Entries: 16 crystals of four elements. Columns: band gap, effective hole mass and formation energy, as calculated with r2SCAN+D3(BJ)-ATM in the unnamed plane-wave code.

<table>
<tr><th>crystal</th><th>band gap (eV)</th><th>hole mass (mₑ)</th><th>formation energy (eV/atom)</th></tr>
<tr><td>BaTiAl2O6 (R32)</td><td>1.88</td><td>1.0</td><td>-2.98</td></tr>
<tr><td>YV2AlO8 (I-4)</td><td>2.44</td><td>1.7</td><td>-2.89</td></tr>
<tr><td>HfSi2GeO8 (Pm)</td><td>2.54</td><td>1.7</td><td>-2.74</td></tr>
<tr><td>Y2TaNbO8 (P1)</td><td>3.20</td><td>1.8</td><td>-3.45</td></tr>
<tr><td>CaGaAsO (P6_3mc)</td><td>2.10</td><td>0.2</td><td>-1.82</td></tr>
<tr><td>TaCuAg2Te4 (P-42m)</td><td>1.32</td><td>0.6</td><td>-0.26</td></tr>
<tr><td>Y2TaNbO8 (C2)</td><td>4.16</td><td>1.8</td><td>-3.54</td></tr>
<tr><td>CaAlNO (Pmc2_1)</td><td>2.33</td><td>1.2</td><td>-2.26</td></tr>
<tr><td>ZnAlPS (R3m)</td><td>2.54</td><td>0.4</td><td>-0.89</td></tr>
<tr><td>ScAlIn2N4 (C2)</td><td>2.22</td><td>0.7</td><td>-0.79</td></tr>
<tr><td>Bi2Sb2Te3Se3 (Cm)</td><td>0.70</td><td>0.3</td><td>-0.24</td></tr>
<tr><td>WMoSe2S2 (P-6m2)</td><td>0.91</td><td>0.8</td><td>-0.86</td></tr>
<tr><td>Al2GaIn2N5 (R3m)</td><td>1.10</td><td>0.5</td><td>-0.73</td></tr>
<tr><td>LaAl2BiO6 (R32)</td><td>3.24</td><td>1.8</td><td>-2.97</td></tr>
<tr><td>MgAg2GeSe4 (I-4)</td><td>1.02</td><td>0.4</td><td>-0.53</td></tr>
<tr><td>GaCuSeS (Cc)</td><td>0.96</td><td>0.3</td><td>-0.66</td></tr>
</table>

As a rule, though not without exceptions, a crystal with a higher formation energy has a smaller effective hole mass. Not every pair follows this. For TaCuAg2Te4 the formation energy is -0.26 eV/atom, for CaGaAsO it is -1.82 eV/atom, yet the effective hole mass of TaCuAg2Te4, at 0.6 mₑ, is larger than the 0.2 mₑ of CaGaAsO. For BaTiAl2O6 and LaAl2BiO6 the formation energy is close, -2.98 eV/atom against -2.97 eV/atom, while the effective hole mass clearly differs, 1.0 mₑ against 1.8 mₑ.